# On the substitution energy and change in volume per atom of phosphorus-doped crystals that contain sulfur

We consider here 10 phosphorus-doped crystals that contain sulfur, whose substitution energy and change in volume per atom were computed with PET-OMAD-S+D3(BJ) in UPET 0.3.1 and are listed in the table that follows.

| crystal | crystal structure | defect | substitution energy (eV) | change in volume (%) |
|---|---|---|---|---|
| WS2 | P6_3/mmc | P-doped, cell of 24 atoms | 1.54 | −0.04 |
| Hg4Te3S | P-43m | P-doped, cell of 32 atoms | 0.70 | −2.32 |
| Mo2SeS3 | P3m1 | P-doped, cell of 24 atoms | 1.47 | −0.25 |
| W4SeS7 | P3m1 | P-doped, cell of 48 atoms | 0.73 | −0.39 |
| MgZn5Te3S3 | P3m1 | P-doped, cell of 36 atoms | 1.76 | 0.10 |
| Sb2Te2S | P3m1 | P-doped, cell of 45 atoms | 0.90 | −0.73 |
| WMo3S8 | Pmm2 | P-doped, cell of 24 atoms | 1.54 | −0.19 |
| WSeS | P3m1 | P-doped, cell of 48 atoms | 1.45 | −0.09 |
| Zn3Hg2S5 | R3m | P-doped, cell of 30 atoms | 2.35 | 0.09 |
| WMoSeS3 | Pm | P-doped, cell of 24 atoms | 0.92 | −0.93 |

At 0.10 %, the change in volume per atom of P-doped MgZn5Te3S3 is the largest in the table, whereas that of P-doped Hg4Te3S, at −2.32 %, is the smallest. There is a general tendency for the substitution energy to be higher in those crystals whose change in volume per atom is larger. Compare P-doped W4SeS7 with P-doped WMoSeS3. With −0.39 % against −0.93 %, P-doped W4SeS7 has a larger change in volume per atom, yet its substitution energy of 0.73 eV is lower than the 0.92 eV of P-doped WMoSeS3. In what follows the defects carry no charge, and the pure elements serve as the reference for atoms added or removed.